# Data set of mean nearest-neighbour distances for crystals that contain vanadium

For 11 crystals that contain vanadium, the table reports the mean nearest-neighbour distances. These are calculated values: UPET was used with PET-OMat-S throughout. The mean atomic mass in the table is not a result of the calculations. It follows directly from the chemical formula.

| crystal | mean nearest-neighbour distance (Å) | mean atomic mass (u) |
|---|---|---|
| ZrV2 (cubic Laves) | 2.75 | 64 |
| VW3Si6Ge2 (Cm) | 2.61 | 76 |
| HfVSiGe (Pmm2) | 2.57 | 83 |
| V4Ge5Sn (Imm2) | 2.53 | 69 |
| VCo (CsCl type) | 2.51 | 55 |
| VSe (wurtzite) | 2.49 | 65 |
| VCo2Si2 (I4/mmm) | 2.32 | 45 |
| Y2VCrO6 (P4/mmm) | 2.09 | 38 |
| La2V2O9 (C2/m) | 1.93 | 40 |
| VMnO4 (Cmmm) | 1.93 | 28 |
| Li2TaVO6 (R-3) | 1.93 | 34 |

In most cases, a crystal whose mean atomic mass is higher also has a mean nearest-neighbour distance that is larger, although there are exceptions. HfVSiGe and ZrV2 go against this tendency. The mean atomic mass of HfVSiGe (83 u) is higher than that of ZrV2 (64 u), yet its mean nearest-neighbour distance (2.57 Å) is smaller than the mean nearest-neighbour distance of ZrV2 (2.75 Å). Not every crystal here is known to be makeable. Calculations like these cannot settle that, and some of the crystals exist only on paper.